**Maximum atomic spin moment, gap between filled and empty levels, change in volume per atom and distance to the site's neighbours calculated for point defects in crystals that contain sodium**

For 9 point defects in crystals that contain sodium, we calculated the maximum atomic spin moment, gap between filled and empty levels, change in volume per atom and distance to the site's neighbours with PBE, using VASP. The results are collected in the table below.

```
crystal    crystal structure                                              defect  max. spin moment of an atom (μB)  gap between filled and empty levels (eV)  change in volume (%)  mean distance to neighbours (Å)
Na4BrCl3                Immm  16.7% Se, −0.75% biaxial strain in the (100) plane                             0.480                                       0.0                 1.767                             2.96
NaFeO2                  C2/m                          Ag-doped, cell of 32 atoms                             3.835                                       0.0                 1.160                             2.45
Na3SbO4                 P2/c                                             6.25% N                             0.557                                       0.6                 1.181                             2.04
KNaGeF6                F-43m                                             4.17% O                             0.729                                       1.0                 0.496                             1.86
Na6Sn2S7                C2/c                          In-doped, cell of 30 atoms                             0.166                                       0.0                -0.658                             2.48
Na3Sb               P6_3/mmc                          Pb-doped, cell of 24 atoms                             0.181                                       0.1                 1.027                             3.47
NaGaSi2O6               C2/c                                              25% Sb                             0.207                                       0.0                12.835                             2.04
Na3BrO                 Pm-3m                                             14.3% S                             0.145                                       0.0                -0.971                             3.14
NaTlO2                  R-3m                           N-doped, cell of 28 atoms                             0.465                                       0.1                 0.742                             2.47
```

A larger distance to the site's neighbours is mostly accompanied by a smaller maximum atomic spin moment in this set, though not in every case. Compared with NaGaSi2O6 with 25% Sb, Na4BrCl3 with 16.7% Se has a larger distance to the site's neighbours (2.96 Å versus 2.04 Å) but a maximum atomic spin moment that is larger (0.480 μB versus 0.207 μB), contrary to the general tendency.